Copper-doped crystals and their calculated maximum atomic spin moment and gap between filled and empty levels

The table below lists the maximum atomic spin moment and gap between filled and empty levels of 8 copper-doped crystals, which we calculate with r2SCAN+rVV10 in the unnamed plane-wave code.

| crystal | crystal structure | defect | max. spin moment of an atom (μB) | gap between filled and empty levels (eV) |
|---|---|---|---|---|
| Sb2S3 | Pnma | Cu-doped, cell of 40 atoms | 0.53 | 0.000 |
| Mg3Zn2CdO6 | P31m | Cu-doped, cell of 36 atoms | 0.63 | 0.000 |
| La2MgMnO6 | R-3 | Cu-doped, cell of 40 atoms | 2.59 | 0.000 |
| HfSiO4 | I4_1/amd | Cu-doped, cell of 48 atoms | 1.06 | 0.000 |
| NiMoO4 | P2/c | Cu-doped, cell of 24 atoms | 1.64 | 0.351 |
| CoCl2 | C2/m | Cu-doped, cell of 36 atoms | 2.60 | 0.379 |
| SiC | P3m1 | Cu-doped, cell of 70 atoms | 0.59 | 0.466 |
| HgCN2 | P2_1/c | Cu-doped, cell of 32 atoms | 0.57 | 0.692 |

We find no clear connection between the maximum atomic spin moment and the gap between filled and empty levels of these crystals.